Listed below are 12 single layers. Their energy above the bulk and mean nearest-neighbour distance were calculated in VASP with rev-vdW-DF2.

| crystal | energy above the bulk (J/m²) | mean nearest-neighbour distance (Å) |
|---|---|---|
| ZrSeS | 0.325 | 2.61 |
| CdSnCl4 | 0.194 | 2.70 |
| TlI | 0.309 | 3.30 |
| WMoTe3Se | 0.370 | 2.64 |
| Ti2PTe2 | 0.389 | 2.59 |
| ZnSnTe2 | 0.308 | 2.73 |
| VSnSe2S2 | 0.356 | 2.45 |
| GeBi2Te2S2 | 0.343 | 2.87 |
| BaSnPCl | 0.272 | 2.90 |
| HgSnS2 | 0.762 | 2.57 |
| PdPtSe2S2 | 0.402 | 2.30 |
| CrPt3Se8 | 0.531 | 2.52 |

Mostly, a crystal with a larger mean nearest-neighbour distance has a lower energy above the bulk. For TlI the mean nearest-neighbour distance is larger than for CdSnCl4 (3.30 Å, 2.70 Å), but the energy above the bulk is higher (0.309 J/m², 0.194 J/m²). Energy above the bulk ranges from 0.194 J/m² for CdSnCl4 to 0.762 J/m² for HgSnS2.